### Calculated elastic constant C44, Young's modulus, volume per atom and elastic constant C11 of crystals that contain carbon

Below are 7 crystals that contain carbon with their elastic constant C44, Young's modulus, volume per atom and elastic constant C11. The values come from PBEsol calculations run in VASP 6.6.1.

```
crystal  structure  C44 (GPa)  Young's modulus (GPa)  volume per atom (Å³)  C11 (GPa)
MgSc3C       Pm-3m      62.99                    125                  19.1      134.5
Lu3TlC       Pm-3m      72.79                    184                  21.0      211.7
Sc3SnC       Pm-3m      80.25                    207                  18.0      242.3
Ti3InC       Pm-3m      88.03                    248                  14.8      319.9
TiSi3C4        R3m      33.09                    227                  11.0      413.0
V2C          P-3m1      50.15                    248                  10.6      467.1
Ti3VC4       Pm-3m     184.86                    486                   9.6      583.2
```

Among these crystals, Lu3TlC has the largest volume per atom (21.0 Å³) and Ti3VC4 the smallest volume per atom (9.6 Å³). There is a broad trend in the table. A larger volume per atom tends to go with a lower elastic constant C11, though not in every case. Compare Lu3TlC with MgSc3C. With 21.0 Å³ against 19.1 Å³, Lu3TlC has the larger volume per atom. Its elastic constant C11, however, is higher, at 211.7 GPa against 134.5 GPa. The mean volume per atom is 11.8 Å³ for the 3 crystals that contain titanium and 17.2 Å³ for all others.